Crystals of two elements: Poisson's ratio and elastic constant C12

Below are 11 crystals of two elements. Their Poisson's ratio and elastic constant C12 come from calculations with PET-OMat-S+D3(BJ) in UPET.

\begin{tabular}{lrr}
\hline
crystal & Poisson's ratio & C12 (GPa) \\
\hline
InF3 (R-3c) & 0.1635 & -2.39 \\
SrH2 (fluorite) & 0.1866 & 17.10 \\
Cu2S (antifluorite) & 0.4021 & 115.52 \\
AlSe (P6\_3mc) & 0.2395 & 25.55 \\
Ga2S3 (P-3m1) & 0.2509 & 50.60 \\
HfO2 (P4\_2/nmc) & 0.3296 & 228.72 \\
SnI4 (P-43m) & 0.1514 & 2.46 \\
BiF5 (I4/m) & 0.1954 & 9.24 \\
PF5 (I4/m) & 0.2371 & 12.45 \\
InSe (P6\_3mc) & 0.2830 & 23.25 \\
SnBr4 (P-43m) & 0.4012 & 5.99 \\
\hline
\end{tabular}

In most cases, a higher elastic constant C12 goes with a higher Poisson's ratio. There may be exceptions. Compare AlSe with SnBr4. The elastic constant C12 is higher for AlSe (25.55 GPa) than for SnBr4 (5.99 GPa). But the Poisson's ratio of AlSe (0.2395) is lower than that of SnBr4 (0.4012). The elastic constant C12 is highest for HfO2, at 228.72 GPa. It is lowest for InF3, at -2.39 GPa.